# Computed Young's modulus, density and transverse speed of sound for crystals that contain potassium

Below are 9 crystals that contain potassium with their Young's modulus, density and transverse speed of sound, each calculated with PBEsol using VASP 6.6.1.

```
crystal    structure  Young's modulus (GPa)  density (g/cm³)  transverse speed of sound (km/s)
RbK3F4         Pm-3m                  43.35              2.9                              2.40
K3BrCl2       I4/mmm                  23.57              2.3                              2.00
KB6            Pm-3m                 245.50              2.3                              6.63
K2PdF4        P4/mmm                  33.13              3.4                              1.95
K3NaH4         Pm-3m                  29.68              1.5                              2.89
KCdBi         P4/nmm                  27.70              6.1                              1.33
K2Be2SbAs      P-6m2                  65.39              3.3                              2.88
RbKWCl6        F-43m                  20.69              3.7                              1.47
KI         rock salt                  15.73              3.2                              1.38
```

Crystals with a higher density mostly have a lower transverse speed of sound, though the trend is not strict. Compare K2PdF4 and KI. The density is higher for K2PdF4 (3.4 g/cm³ against 3.2 g/cm³), but the transverse speed of sound of K2PdF4 is higher (1.95 km/s against 1.38 km/s), contrary to the trend.

A second exception is K2Be2SbAs against K3BrCl2: K2Be2SbAs has the higher density (3.3 g/cm³ against 2.3 g/cm³), yet its transverse speed of sound of 2.88 km/s is higher than the 2.00 km/s of K3BrCl2. The density spans from 1.5 g/cm³ for K3NaH4 to 6.1 g/cm³ for KCdBi.